The 11 point defects in crystals that contain platinum in the table below are compared by their density of states near the Fermi level, distance to the site's neighbours and maximum atomic spin moment. Every entry is a calculated value, obtained with PBEsol as implemented in the unnamed code.

```
crystal      crystal structure                                           defect  DOS within 0.4 eV of the Fermi level (states/eV per atom)  mean distance to neighbours (Å)  max. spin moment of an atom (μB)
Mg2Pt                   I4/mcm                       Mn-doped, cell of 24 atoms                                                      0.338                           2.6501                             3.964
MnPt3               Cu3Au type                                         11.1% Co                                                      0.887                           2.7206                             3.786
MnPt                    P4/mmm                       Fe-doped, cell of 32 atoms                                                      0.607                           2.6914                             3.444
Fe3Ni5PdPt3               Pmmm                                           20% Cu                                                      0.948                           2.5608                             3.063
Ni3Pt               Cu3Au type                       Fe-doped, cell of 32 atoms                                                      1.466                           2.5441                             2.866
HfCoPt6                 P4/mmm                       Ga-doped, cell of 32 atoms                                                      0.886                           2.7632                             2.159
CoCuPt2                   Pmmm                                         12.5% Pd                                                      0.950                           2.6489                             1.998
CoPtO2                    R-3m                       Ni-doped, cell of 28 atoms                                                      0.312                           1.9258                             0.864
Ni4PdPt2                   R3m                                         6.25% Al                                                      1.394                           2.5917                             0.799
Ni3Pt4                      Cm                                         16.7% Ag                                                      1.383                           2.7075                             0.747
Al4CoNiPt2                Amm2  25% Cu, +1.5% biaxial strain in the (001) plane                                                      0.453                           2.7351                             0.267
```

No consistent connection between density of states near the Fermi level and distance to the site's neighbours can be read from these values. Those 5 crystals that contain nickel average 1.129 states/eV per atom in density of states near the Fermi level, while the remaining ones average 0.663 states/eV per atom.